Effective hole mass, minimum direct gap and effective electron mass for a set of single layers

The table below lists 17 single layers with their effective hole mass, minimum direct gap and effective electron mass, all calculated with GLLB-SC in GPAW 26.7.0. We took structures that had already been relaxed with r2SCAN+D3(BJ).

| crystal | hole mass (mₑ) | minimum direct gap (eV) | electron mass (mₑ) |
|---|---|---|---|
| Hf2TiS6 | 0.266 | 1.4 | 0.60 |
| HfPtSe2S2 | 0.372 | 1.5 | 0.40 |
| Bi3SbTe6 | 0.578 | 1.8 | 0.11 |
| WMoTe2S2 | 0.526 | 1.9 | 0.47 |
| ZrHfTiS6 | 0.276 | 2.1 | 0.59 |
| W2Se3S | 0.420 | 2.2 | 0.33 |
| W2MoSeS5 | 0.456 | 2.3 | 0.37 |
| GaTe | 0.363 | 2.3 | 0.32 |
| W3SeS5 | 0.410 | 2.4 | 0.31 |
| InSe | 4.305 | 2.8 | 0.20 |
| ZrS2 | 0.325 | 3.0 | 0.54 |
| HfS2 | 0.297 | 3.3 | 0.46 |
| PbI2 | 1.256 | 4.6 | 0.30 |
| BiBr3 | 2.854 | 5.0 | 0.58 |
| CdCl2 | 1.230 | 6.7 | 0.55 |
| CaH2O2 | 1.671 | 9.3 | 0.71 |
| MgCl2 | 1.062 | 10.5 | 0.42 |

For this set of crystals, knowing the effective hole mass tells us little about the effective electron mass. Of all the crystals listed, CaH2O2 has the largest effective electron mass at 0.71 mₑ, while Bi3SbTe6 has the smallest at 0.11 mₑ. On average, the effective electron mass is 0.30 mₑ for the 3 crystals that contain tellurium and 0.45 mₑ for all others.